**Shear modulus, density and transverse speed of sound across crystals of space group Cm, as calculated**

For 9 crystals of space group Cm, the shear modulus, density and transverse speed of sound were calculated with MACE-MPA-0 in MACE 0.3.16, and the table gathers the results.

<table>
<tr><th>crystal</th><th>shear modulus (GPa)</th><th>density (g/cm³)</th><th>transverse speed of sound (km/s)</th></tr>
<tr><td>MnZnSeS</td><td>17</td><td>4.198</td><td>2.03</td></tr>
<tr><td>AlGa2InSe6</td><td>18</td><td>5.099</td><td>1.88</td></tr>
<tr><td>Zn3Cd5S8</td><td>20</td><td>4.420</td><td>2.15</td></tr>
<tr><td>AlGa2In3Sb6</td><td>21</td><td>5.231</td><td>2.01</td></tr>
<tr><td>La4S5O</td><td>21</td><td>4.715</td><td>2.13</td></tr>
<tr><td>Si4Ge3Sn2C</td><td>29</td><td>4.523</td><td>2.52</td></tr>
<tr><td>Zn3CuO4</td><td>30</td><td>5.456</td><td>2.36</td></tr>
<tr><td>Al4AsP3</td><td>43</td><td>2.691</td><td>3.98</td></tr>
<tr><td>CaMgMn3O8</td><td>50</td><td>4.014</td><td>3.54</td></tr>
</table>

Crystals with a higher shear modulus tend to have a higher transverse speed of sound as well. The rule does not hold for every pair. AlGa2In3Sb6 has a higher shear modulus than Zn3Cd5S8 (21 GPa against 20 GPa), yet a lower transverse speed of sound (2.01 km/s against 2.15 km/s). At the top stands CaMgMn3O8, whose shear modulus of 50 GPa is the highest in the table. At the other end lies MnZnSeS, at 17 GPa.